We calculated the volume per atom, maximum atomic spin moment and formation energy of 10 crystals of space group C2/m that contain carbon with PBE. The calculations were run in VASP, and the results are collected in the table below. Unlike the other columns, the mean atomic mass was not calculated but simply taken from the formula.

| crystal | mean atomic mass (u) | volume per atom (Å³) | max. spin moment of an atom (μB) | formation energy (eV/atom) |
|---|---|---|---|---|
| Mn11W6C5 | 80 | 10.85 | 1.59 | -0.07 |
| La8Co2Rh3C12 | 67 | 16.79 | 0.00 | -0.29 |
| Y2Co17C | 60 | 12.27 | 1.66 | -0.07 |
| Nb6Cr4Fe7C5 | 55 | 11.53 | 1.64 | -0.14 |
| Mn4Fe11Mo2C5 | 49 | 10.09 | 2.19 | 0.03 |
| V6Ni11B4C | 46 | 10.28 | 0.15 | -0.27 |
| Y8Fe5C12 | 45 | 14.27 | 1.61 | -0.22 |
| Ca4Ni3C5 | 33 | 15.70 | 0.00 | -0.19 |
| Ca4Fe2NiC5 | 33 | 16.03 | 1.72 | -0.04 |
| Ca4Fe3C5 | 32 | 16.04 | 1.82 | 0.00 |

Of the crystals listed, 5 contain iron. Their mean maximum atomic spin moment is 1.80 μB, while that of the others is 0.68 μB. Broadly, the maximum atomic spin moment follows the formation energy: a higher formation energy mostly goes with a larger maximum atomic spin moment. One exception is Mn11W6C5. Its formation energy is higher than that of Nb6Cr4Fe7C5 (-0.07 eV/atom against -0.14 eV/atom), yet its maximum atomic spin moment is smaller (1.59 μB against 1.64 μB).